### Current results on Debye temperature and volume per atom for crystals that contain cadmium

I have now computed Debye temperature and volume per atom for 8 crystals that contain cadmium with r2SCAN, running VASP 6.6.1, and the results are collected in the following table. I list the mean atomic mass for reference. It comes from the chemical formula, not from the calculations.

| crystal | elastic Debye temperature (K) | mean atomic mass (u) | volume per atom (Å³) |
|---|---|---|---|
| CdTe (wurtzite) | 158.19 | 120.00 | 35.30 |
| MgCdTe2 (P-3m1) | 161.40 | 97.98 | 27.43 |
| MgCd (R-3m) | 211.83 | 68.36 | 21.67 |
| ScCdPS (R3m) | 227.63 | 55.10 | 25.69 |
| MgCdSe2 (P-3m1) | 243.69 | 73.66 | 21.93 |
| In2CdSnAs2P2 (Fmm2) | 267.41 | 84.07 | 26.99 |
| TaCd3 (Cu3Au type) | 270.60 | 129.55 | 19.38 |
| MgCdS2 (P-3m1) | 327.67 | 50.21 | 19.14 |

MgCdS2 comes out with the highest Debye temperature in the table, 327.67 K, while the lowest Debye temperature, 158.19 K, belongs to CdTe. I see a general tendency for a larger volume per atom to go with a lower Debye temperature. The trend fails for In2CdSnAs2P2 and MgCd. In2CdSnAs2P2 leads in volume per atom, 26.99 Å³ to 21.67 Å³, and yet its Debye temperature of 267.41 K is higher than the 211.83 K of MgCd. The volume per atom of MgCdTe2, 27.43 Å³, is close to that of In2CdSnAs2P2, 26.99 Å³. The Debye temperature is not, since I get 161.40 K and 267.41 K. For the series MgCdS2 327.67 K, MgCdSe2 243.69 K, MgCdTe2 161.40 K, in which a single element moves down its group, each step gives a smaller value of Debye temperature.